The work function, surface energy and mean nearest-neighbour distance shown below were not measured but calculated, with PBE in Quantum ESPRESSO 7.5, for 11 films that contain bismuth.

```
crystal	crystal structure	film	work function (eV)	surface energy (J/m²)	mean nearest-neighbour distance (Å)
NiBi2(001)	C2/m	5.5 Å	4.0	0.3	2.645
BiSb(010)	P2_1/m	9.0 Å	4.1	0.3	2.954
SnPbBi2(11-20)	P3m1	10.1 Å	4.0	0.3	3.116
LuBi(001)	rock salt	12.4 Å	4.0	0.5	3.071
In2Bi(11-20)	P6_3/mmc	11.0 Å	4.0	0.3	3.245
PbBi(110)	P4/mmm	10.0 Å	3.7	0.3	3.398
NiBi(10-10)	NiAs type	3.6 Å	4.5	0.6	2.652
GeBi2Te2S2(10-11)	R-3m	3.5 Å	4.3	0.2	2.664
MgSnBi2(11-20)	R3m	7.3 Å	4.5	0.3	2.915
TlBi(110)	zinc blende	12.4 Å	4.2	0.2	3.006
YBi(001)	rock salt	6.3 Å	4.0	0.5	3.154
```

There is a clear inverse trend between the mean nearest-neighbour distance and the work function. On the whole, the crystals with a larger mean nearest-neighbour distance show a smaller work function. An exception can be found in TlBi(110) and NiBi2(001). With 3.006 Å, TlBi(110) has a larger mean nearest-neighbour distance than NiBi2(001) with 2.645 Å, yet its work function (4.2 eV) is larger than the work function of NiBi2(001) (4.0 eV). If we sort the table by mean nearest-neighbour distance, PbBi(110) comes out on top with 3.398 Å, and NiBi2(001) sits at the bottom with 2.645 Å.